### Density, volume per atom and formation energy of crystals that contain mercury, calculated values

Using UPET at the PET-OMAD-S level, I obtained the density, volume per atom and formation energy of 15 crystals that contain mercury, as listed below. The mean atomic mass is not a result of my calculations. It follows directly from the formula.

| crystal | mean atomic mass (u) | density (g/cm³) | volume per atom (Å³) | formation energy (eV/atom) |
|---|---|---|---|---|
| Hg3AsP (P-6m2) | 142 | 9.27 | 25.4 | 0.233 |
| AuHg3 (Cu3Au type) | 200 | 16.28 | 20.4 | 0.070 |
| ZnCdHg10Te12 (P1) | 155 | 8.69 | 29.6 | -0.129 |
| HgPd3 (P6_3/mmc) | 130 | 13.76 | 15.7 | -0.163 |
| HgPbTe2 (R-3m) | 166 | 9.17 | 30.0 | -0.192 |
| Na2HgSn (F-43m) | 91 | 6.49 | 23.4 | -0.238 |
| HgPb3Se4 (P-43m) | 142 | 6.55 | 36.1 | -0.247 |
| HgPd (P4/mmm) | 154 | 15.07 | 16.9 | -0.265 |
| KHgSb (P6_3mc) | 120 | 5.24 | 38.2 | -0.292 |
| Zn3CdHgTe5 (Cm) | 115 | 6.27 | 30.4 | -0.338 |
| BaHg3 (Cu3Au type) | 185 | 10.44 | 29.4 | -0.377 |
| HgCdSe2 (R3m) | 118 | 6.87 | 28.5 | -0.380 |
| Ca3Cd2Hg (P-3m1) | 91 | 5.73 | 26.4 | -0.456 |
| Mg2ZnCd2HgTe6 (P1) | 109 | 5.49 | 32.9 | -0.483 |
| Ca3Hg3As2P (P-62m) | 100 | 7.32 | 22.7 | -0.655 |

Among these crystals, the volume per atom of KHgSb is largest, at 38.2 Å³, while that of HgPd3 is smallest, at 15.7 Å³. The density and the volume per atom tend to move in opposite directions: where the density is higher, the volume per atom is mostly smaller.

I note an exception in HgPbTe2 and Na2HgSn: HgPbTe2 has the higher density (9.17 g/cm³, against 6.49 g/cm³ for Na2HgSn), while its volume per atom of 30.0 Å³ is larger than the 23.4 Å³ of Na2HgSn. I find HgPbTe2 denser than Na2HgSn despite its larger volume per atom. This follows from the heavier atoms of HgPbTe2, with a mean mass of 166 u compared with 91 u for Na2HgSn. Comparing BaHg3 with Ca3Hg3As2P gives another exception: although BaHg3 has the higher density, 10.44 g/cm³ against 7.32 g/cm³, its volume per atom (29.4 Å³) is larger than that of Ca3Hg3As2P (22.7 Å³). Although the atoms of BaHg3 take up more room, BaHg3 is the denser of the two. The reason is that its mean atomic mass, 185 u, is higher than that of Ca3Hg3As2P, 100 u. Although Na2HgSn and HgPb3Se4 have nearly equal densities, 6.49 g/cm³ and 6.55 g/cm³, their volumes per atom of 23.4 Å³ and 36.1 Å³ are clearly different.